### Density of states near the Fermi level and defect formation energy of gold vacancies in crystals that contain gold, a worked exercise

For this exercise we take 11 gold vacancies in crystals that contain gold and tabulate their density of states near the Fermi level and defect formation energy. Every value was calculated with r2SCAN, using GPAW 26.7.0.

| crystal | crystal structure | defect | DOS within 0.4 eV of the Fermi level (states/eV per atom) | defect formation energy (eV) |
|---|---|---|---|---|
| Zr3Au | Pm-3n | Au vacancy, cell of 31 atoms | 1.00 | 2.90 |
| ScAu3 | P6_3/mmc | Au vacancy, cell of 23 atoms | 0.49 | 0.95 |
| HfAu2 | I4/mmm | Au vacancy, cell of 26 atoms | 0.46 | 0.44 |
| BaAu2 | P6/mmm | Au vacancy, cell of 35 atoms | 0.31 | -0.30 |
| Al2Au | antifluorite | Au vacancy, cell of 23 atoms | 0.30 | 3.30 |
| Au5Sn | R32 | Au vacancy (next to 9 Au and 3 Sn), cell of 23 atoms | 0.28 | 0.11 |
| Li2AuGe | F-43m | Au vacancy, cell of 31 atoms | 0.27 | 1.86 |
| CuAu3 | Cu3Au type | Au vacancy, cell of 31 atoms | 0.26 | 0.54 |
| NaAu2 | cubic Laves | Au vacancy, cell of 23 atoms | 0.25 | 0.36 |
| ZnAu | CsCl type | Au vacancy, cell of 31 atoms | 0.23 | 0.02 |
| YAuPb | half-Heusler | Au vacancy, cell of 23 atoms | 0.18 | 1.62 |

In this table there is no clear relation between the defect formation energy and the density of states near the Fermi level. At one end of the range of defect formation energies stands the Au vacancy in Al2Au, with 3.30 eV. At the other end is the Au vacancy in BaAu2, with -0.30 eV. We treat the defects as neutral and quote their energies for exchange of atoms with the pure elements.